Calculated density, volume per atom and shear modulus are given for 20 crystals of space group P1, using MACE-MPA-0 as implemented in MACE 0.3.16.

| crystal | density (g/cm³) | volume per atom (Å³) | shear modulus (GPa) |
|---|---|---|---|
| Rb8SiGeO8 | 3.9 | 21.54 | 6.93 |
| K8TiPbO8 | 3.1 | 20.75 | 14.13 |
| MgAg2SiS4 | 3.7 | 22.26 | 15.67 |
| Si2GeSn3O12 | 3.9 | 16.14 | 17.10 |
| KNa7B4O10 | 2.5 | 12.41 | 21.28 |
| ZrHf2Sn3N8 | 7.0 | 15.54 | 21.75 |
| Al3Ga4InSb8 | 4.9 | 30.54 | 24.58 |
| KNaLi6Pb2O8 | 4.7 | 12.58 | 28.85 |
| PdPt3Bi3Sb5 | 10.8 | 24.71 | 34.35 |
| TiGe3N4O2 | 4.0 | 14.71 | 37.92 |
| AlInP6O18 | 3.0 | 13.07 | 44.95 |
| ZrWO5 | 5.6 | 14.99 | 58.14 |
| Ni2PtRuSi2Ge2 | 9.0 | 14.24 | 58.15 |
| CaMgGe4O10 | 4.7 | 11.40 | 70.05 |
| Ta3Al2SiC5 | 9.1 | 11.39 | 75.39 |
| Al5InWO12 | 5.5 | 9.98 | 80.16 |
| TaSbO5 | 6.4 | 14.23 | 81.17 |
| Zn4SiGe2SnN8 | 5.7 | 12.04 | 85.94 |
| Y4Sc2AlInN8 | 5.5 | 13.27 | 96.53 |
| Zn4Si3GeN8 | 5.0 | 10.93 | 105.36 |

The highest shear modulus in the table belongs to Zn4Si3GeN8 (105.36 GPa), the lowest to Rb8SiGeO8 (6.93 GPa). A larger volume per atom mostly goes with a lower shear modulus, though not in every case. For ZrWO5 and KNa7B4O10, the trend is reversed: 14.99 Å³ against 12.41 Å³ in volume per atom, but 58.14 GPa against 21.28 GPa in shear modulus, so the shear modulus of ZrWO5 is higher. The trend is also broken by Y4Sc2AlInN8, whose volume per atom (13.27 Å³) is larger than that of CaMgGe4O10 (11.40 Å³) but whose shear modulus (96.53 GPa) is higher than the 70.05 GPa found for CaMgGe4O10.